Covered here: 10 crystals of the Cu3Au type, each with its lattice parameter a, Debye temperature, Drude plasma energy and product of resistivity and mean free path as calculated by PBE in VASP 6.6.1.

| crystal | a (Å) | elastic Debye temperature (K) | Drude plasma energy (eV) | resistivity × mean free path (×10⁻¹⁶ Ω m²) |
|---|---|---|---|---|
| Pt3Pb | 4.129 | 199.52 | 2.06 | 36.428 |
| LaSn3 | 4.820 | 211.28 | 6.78 | 9.929 |
| TaCo3 | 3.634 | 482.69 | 4.26 | 9.827 |
| LuGa3 | 4.219 | 261.58 | 7.25 | 9.169 |
| VPd3 | 3.897 | 383.43 | 4.15 | 8.917 |
| ScGa3 | 4.123 | 312.22 | 6.94 | 8.820 |
| MgPd3 | 3.967 | 278.95 | 5.80 | 8.299 |
| CoPd3 | 3.863 | 335.93 | 6.00 | 6.541 |
| Ni3Rh | 3.618 | 445.17 | 6.10 | 5.081 |
| Ni3Pt | 3.655 | 387.73 | 6.42 | 5.021 |

Among all entries, TaCo3 shows the highest Debye temperature (482.69 K) and Pt3Pb the lowest (199.52 K). Sorting by Debye temperature shows a tendency: the higher the Debye temperature, the smaller the lattice parameter a, with some departures. Consider LaSn3 and Pt3Pb. Although the Debye temperature of LaSn3 is higher (211.28 K against 199.52 K), its lattice parameter a is larger: 4.820 Å against 4.129 Å.